The table lists the band gaps of 10 crystals of space group R3m, calculated with G0W0@PBE in VASP 6.6.1. Geometries were relaxed with PBE before the runs reported here. Mean atomic masses come from the chemical formulas, not from the calculations.

```
crystal     mean atomic mass (u)  band gap (eV)
AlAgO2                     41.71            2.1
Mg2PBr                     39.87            1.4
K2ZrAlBO6                  27.56            5.3
Zr2Co2SbP                  75.51            1.3
CsRbCl2O6                  38.53            8.4
ZrHfNi2Sn2                104.09            0.8
GaInP2                     61.62            1.2
Zr2NiPtSn2                112.27            1.0
Ti2InNi2P                  59.82            0.4
PbTiO3                     60.61            4.1
```

In this set, the band gap is largest for CsRbCl2O6 (8.4 eV) and smallest for Ti2InNi2P (0.4 eV). As the mean atomic mass rises, the band gap mostly drops, though not in every case.

Despite a mean atomic mass of 75.51 u, higher than the 59.82 u of Ti2InNi2P, Zr2Co2SbP has a band gap of 1.3 eV, which is larger than the 0.4 eV of Ti2InNi2P. Taken as a group, the 4 crystals that contain oxygen have a mean band gap of 5.0 eV, while the others have one of 1.0 eV. Compare Ti2InNi2P and PbTiO3. Their mean atomic masses are close, 59.82 u and 60.61 u, yet their band gaps are 0.4 eV and 4.1 eV.